**Crystals with the rock-salt structure: elastic constant C44, density, longitudinal speed of sound and Poisson's ratio**

This table holds calculated elastic constant C44, density, longitudinal speed of sound and Poisson's ratio for 7 crystals with the rock-salt structure. The method was optB86b-vdW, and the program was VASP 6.6.1.

```
crystal	C44 (GPa)	density (g/cm³)	longitudinal speed of sound (km/s)	Poisson's ratio
ScN	167.6	4.320	9.963	0.19
AlN	304.2	4.079	11.693	0.17
YSb	23.1	5.985	4.349	0.26
TaGe	26.7	11.655	4.543	0.33
SnBi	11.5	8.638	3.049	0.30
YN	124.2	5.886	7.566	0.20
InN	117.3	8.352	6.007	0.25
```

In most cases, where the density is higher, the Poisson's ratio is higher. Not all pairs follow the trend. InN has a higher density than YSb (8.352 g/cm³ vs. 5.985 g/cm³). Its Poisson's ratio is lower, though: 0.25 vs. 0.26. The density is highest for TaGe and lowest for AlN. The two values are 11.655 g/cm³ and 4.079 g/cm³.